Crystals of space group P3m1 and their calculated Young's modulus, density and minimum optical phonon frequency

The Young's modulus, density and minimum optical phonon frequency of the 14 crystals of space group P3m1 in the following table are calculated values, obtained with PET-MAD-S 1.6 as implemented in UPET. The column of mean atomic masses is taken from the formulas and does not come from the calculations.

\begin{tabular}{lrrrr}
\hline
crystal & Young's modulus (GPa) & mean atomic mass (u) & density (g/cm³) & min. optical phonon at Γ (cm⁻¹) \\
\hline
CaPb2SbP & 25 & 121 & 6.474 & 35.63 \\
Cd2HgTe2S & 37 & 119 & 6.181 & 21.40 \\
GeSnPb2C2 & 42 & 105 & 8.074 & 32.17 \\
Zn2Cd2HgSe5 & 49 & 95 & 5.952 & 14.09 \\
Mg5Cd3S8 & 50 & 45 & 3.133 & 24.58 \\
Cu6TeSeS4 & 50 & 60 & 5.280 & 27.71 \\
ZnCdSe2 & 55 & 84 & 5.423 & 43.79 \\
AlGa2In3P6 & 98 & 58 & 4.189 & 38.65 \\
SiGe7 & 99 & 67 & 4.936 & 50.04 \\
Ga5In3P8 & 104 & 59 & 4.385 & 31.52 \\
Ga2CS & 145 & 46 & 4.756 & 107.70 \\
Ga2InB3N6 & 176 & 31 & 5.563 & 59.43 \\
Sn5PbC6 & 198 & 73 & 7.342 & 48.83 \\
TaVN & 237 & 82 & 11.473 & 101.26 \\
\hline
\end{tabular}

The minimum optical phonon frequency and the Young's modulus tend to rise together: where the minimum optical phonon frequency is higher, the Young's modulus is mostly higher too. This is not without exceptions. CaPb2SbP, whose minimum optical phonon frequency of 35.63 cm⁻¹ is higher than that of Mg5Cd3S8 (24.58 cm⁻¹), has a Young's modulus of 25 GPa, which is lower than the 50 GPa of Mg5Cd3S8. Among the 4 crystals that contain cadmium, the Young's modulus averages 48 GPa, whereas the others give a mean of 117 GPa.